Table entries give the elastic constant C44, formation energy and elastic constant C11 for 10 crystals of space group R-3. These values come from SevenNet-l3i5+D3(BJ) calculations carried out in SevenNet.

<table>
<tr><th>crystal</th><th>C44 (GPa)</th><th>formation energy (eV/atom)</th><th>C11 (GPa)</th></tr>
<tr><td>SiSbTe3</td><td>18.0</td><td>-0.1118</td><td>55.65</td></tr>
<tr><td>Ba2Hf7Se16</td><td>24.6</td><td>-1.3720</td><td>98.84</td></tr>
<tr><td>Ba2Hf7S16</td><td>33.0</td><td>-1.7521</td><td>130.31</td></tr>
<tr><td>LaTaPb2O6</td><td>41.9</td><td>-2.3695</td><td>157.67</td></tr>
<tr><td>Li8GeO6</td><td>80.2</td><td>-1.9977</td><td>191.62</td></tr>
<tr><td>Li2TaNbO6</td><td>90.8</td><td>-2.6137</td><td>246.61</td></tr>
<tr><td>Ba2Zr2Ti3O12</td><td>56.0</td><td>-3.1350</td><td>248.20</td></tr>
<tr><td>ScInO3</td><td>68.8</td><td>-2.6119</td><td>276.10</td></tr>
<tr><td>La2ScAlO6</td><td>64.8</td><td>-3.5081</td><td>291.34</td></tr>
<tr><td>LuAl3O6</td><td>91.7</td><td>-3.1688</td><td>363.03</td></tr>
</table>

In general, the formation energy falls as the elastic constant C11 rises, though not in every case. Li8GeO6 and LaTaPb2O6 run against this tendency. Li8GeO6 has the higher elastic constant C11 (191.62 GPa against 157.67 GPa), yet its formation energy is higher (-1.9977 eV/atom against -2.3695 eV/atom). The elastic constant C11 ranges from 55.65 GPa for SiSbTe3 to 363.03 GPa for LuAl3O6.